**Elastic constant C11 and lattice parameter a for a set of crystals with the Heusler structure**

For 13 crystals with the Heusler structure, the elastic constant C11 and lattice parameter a given here were calculated with PBEsol, using GPAW.

\begin{tabular}{lrr}
\hline
crystal & C11 (GPa) & a (Å) \\
\hline
VAlFe2 & 436.8 & 5.6586 \\
Ca2LiGa & 50.4 & 7.4174 \\
CaCdPd2 & 87.4 & 6.6449 \\
Li2CdGe & 51.0 & 6.3573 \\
KNa2Bi & 28.5 & 7.8334 \\
Ni2AgGe & 182.5 & 5.8834 \\
CuAg2Sn & 96.7 & 6.4801 \\
LiIn2Ir & 144.3 & 6.4390 \\
Lu2MgGa & 79.7 & 7.0455 \\
Li2AgSn & 53.1 & 6.4317 \\
CsNa2P & 46.1 & 7.5225 \\
ZnPd2Bi & 143.1 & 6.5012 \\
Li2CdSn & 47.6 & 6.6198 \\
\hline
\end{tabular}

The elastic constant C11 and the lattice parameter a tend to move in opposite directions: a higher elastic constant C11 usually comes with a smaller lattice parameter a. ZnPd2Bi goes against this trend. Its elastic constant C11 is higher than that of Li2CdGe, 143.1 GPa against 51.0 GPa. Yet its lattice parameter a is larger, 6.5012 Å against 6.3573 Å. A further case of this kind is CaCdPd2 compared with Li2AgSn. Although CaCdPd2 has the higher elastic constant C11 of the two, at 87.4 GPa against 53.1 GPa, its lattice parameter a is larger, at 6.6449 Å against 6.4317 Å. Among these crystals, KNa2Bi has the largest lattice parameter a, at 7.8334 Å, and VAlFe2 the smallest, at 5.6586 Å.